# Crystals that contain carbon: density of states near the Fermi level and formation energy

For 7 crystals that contain carbon, we compute the density of states near the Fermi level and formation energy with AM05, using VASP 6.6.1, and collect the results in the table below.

\begin{tabular}{lrr}
\hline
crystal & DOS within 0.2 eV of the Fermi level (states/eV per atom) & formation energy (eV/atom) \\
\hline
MoSiC2 (P-4m2) & 0.67 & 0.438 \\
HfV2C3 (P-3m1) & 0.38 & -0.584 \\
MoC2 (P6\_222) & 0.35 & 1.130 \\
HfNb2C3 (P-3m1) & 0.30 & -0.709 \\
HfTa2C3 (P-3m1) & 0.27 & -0.800 \\
Zr3TaC4 (Pm-3m) & 0.21 & -0.845 \\
HfTi2C3 (P-3m1) & 0.15 & -0.873 \\
\hline
\end{tabular}

The formation energy and the density of states near the Fermi level mostly rise together: a higher formation energy usually comes with a higher density of states near the Fermi level. MoC2 does not follow this trend. Its formation energy is higher than that of MoSiC2 (1.130 eV/atom against 0.438 eV/atom), but its density of states near the Fermi level is lower (0.35 states/eV per atom against 0.67 states/eV per atom).